Table of mean nearest-neighbour distance and band gap for films with (110) faces

We calculate the mean nearest-neighbour distance and band gap of 10 films with (110) faces with r2SCAN, using VASP 6.6.1, and collect the results below.

| crystal | crystal structure | film | mean nearest-neighbour distance (Å) | band gap (eV) |
|---|---|---|---|---|
| ZrO2(110) | I4_1/amd | 5.7 Å | 1.9686 | 4.406 |
| ZrAu2(110) | I4/mmm | 7.5 Å | 2.8969 | 0.000 |
| ScS(110) | rock salt | 9.1 Å | 2.5318 | 0.000 |
| SrMgSe2(110) | P4/mmm | 14.8 Å | 2.8306 | 1.575 |
| NiRu(110) | P4/mmm | 5.4 Å | 2.5168 | 0.000 |
| CuAg(110) | P4/nmm | 5.9 Å | 2.5293 | 0.000 |
| LuPO4(110) | I4_1/amd | 7.2 Å | 1.6566 | 5.175 |
| CaB6(110) | Pm-3m | 5.9 Å | 1.8383 | 0.000 |
| RuMoSi(110) | half-Heusler | 6.1 Å | 2.4278 | 0.000 |
| Na3BrCl2(110) | I4/mmm | 11.4 Å | 2.7884 | 5.550 |

ZrAu2(110) tops the table in mean nearest-neighbour distance with 2.8969 Å. LuPO4(110) sits at the bottom with 1.6566 Å. In this set the mean nearest-neighbour distance does not follow the band gap in any clear way.